Surface energy, mean nearest-neighbour distance and electron affinity of films that contain oxygen

For 13 films that contain oxygen, the table gives the surface energy, mean nearest-neighbour distance and electron affinity as calculated with PBEsol using the unnamed code.

```
crystal          crystal structure    film  surface energy (J/m²)  mean nearest-neighbour distance (Å)  electron affinity (eV)
Sr3SiO(100)                   Pnma  14.1 Å                   0.63                               2.6162                     1.7
Ba3Lu2O6(101)               I4/mmm  12.6 Å                   0.69                               2.2337                     1.4
La3YO6(11-20)                 P3m1   5.8 Å                   1.17                               2.2181                     1.3
Ba2ZrO4(100)                I4/mmm   8.3 Å                   0.86                               2.2095                     1.0
In2Ag3BiO6(010)               C2/m  15.3 Å                   0.83                               2.0864                     3.6
MgO(110)                 rock salt  10.4 Å                   2.33                               2.0513                     2.6
Mg3ZnO4(11-20)                R-3m   7.5 Å                   2.13                               2.0334                     3.3
HfO2(110)                   P2_1/c  10.8 Å                   1.48                               2.0291                     2.0
LaTaO4(100)                  I-4m2   8.0 Å                   0.47                               1.9905                     2.5
Ba2Cu2O3(100)                 C2/m  19.4 Å                   0.52                               1.9737                     1.7
SnO2(0001)                  P3_121   8.3 Å                   0.50                               1.9550                     5.6
CoAgO2(11-20)                 R-3m   5.7 Å                   1.51                               1.8911                     4.4
ScTaO4(100)                   Cmmm   6.7 Å                   1.48                               1.8859                     5.6
```

Crystals that contain barium, 3 in number, average 1.4 eV in electron affinity. The remaining ones average 3.3 eV. A larger electron affinity mostly goes with a smaller mean nearest-neighbour distance. In2Ag3BiO6(010) has a larger electron affinity than Ba2Cu2O3(100) (3.6 eV against 1.7 eV). Its mean nearest-neighbour distance, at 2.0864 Å, is nevertheless larger than the 1.9737 Å of Ba2Cu2O3(100).